Here are 12 crystals of four elements together with their elastic constant C33, formation energy, volume per atom and elastic constant C12. These values are calculated, not measured: the method is PET-OMat-S, and the program is UPET.

| crystal | structure | C33 (GPa) | formation energy (eV/atom) | volume per atom (Å³) | C12 (GPa) |
|---|---|---|---|---|---|
| Rb2CdSnI6 | P4/m | 34.21 | -1.0369 | 44.73 | 15 |
| Mg2Cd2HgTe5 | P3m1 | 56.60 | -0.5661 | 35.74 | 28 |
| YTaP2Cl2 | R-3m | 62.82 | -0.6516 | 21.95 | 68 |
| FeRhBiAs | P3m1 | 126.73 | 0.0271 | 18.71 | 44 |
| Al4Ni2AgRu | P4/mmm | 171.20 | -0.4733 | 13.47 | 70 |
| Al2Ga2SbN3 | P3m1 | 173.63 | -0.6786 | 14.88 | 87 |
| CoPdRuSi6 | I4mm | 175.36 | -0.3346 | 14.71 | 103 |
| Hf2NiPtSn2 | R3m | 227.99 | -0.7931 | 20.38 | 89 |
| Mn2CoNi12Pt | I4/mmm | 249.78 | -0.0656 | 11.41 | 79 |
| Fe2Ni2Ir5Si | P4/mmm | 303.49 | -0.0942 | 13.05 | 83 |
| ZrTiNbN3 | I4mm | 417.85 | -1.4848 | 11.06 | 222 |
| Ti6VC2N5 | R3m | 461.82 | -1.4245 | 9.66 | 154 |

The highest elastic constant C33 in the table belongs to Ti6VC2N5 (461.82 GPa). The lowest belongs to Rb2CdSnI6 (34.21 GPa). Here the two properties run against each other: where the elastic constant C33 is higher, the volume per atom is usually smaller. An exception appears with Hf2NiPtSn2 and Al4Ni2AgRu. Although Hf2NiPtSn2 has the higher elastic constant C33 (227.99 GPa against 171.20 GPa), its volume per atom of 20.38 Å³ is larger than the 13.47 Å³ of Al4Ni2AgRu.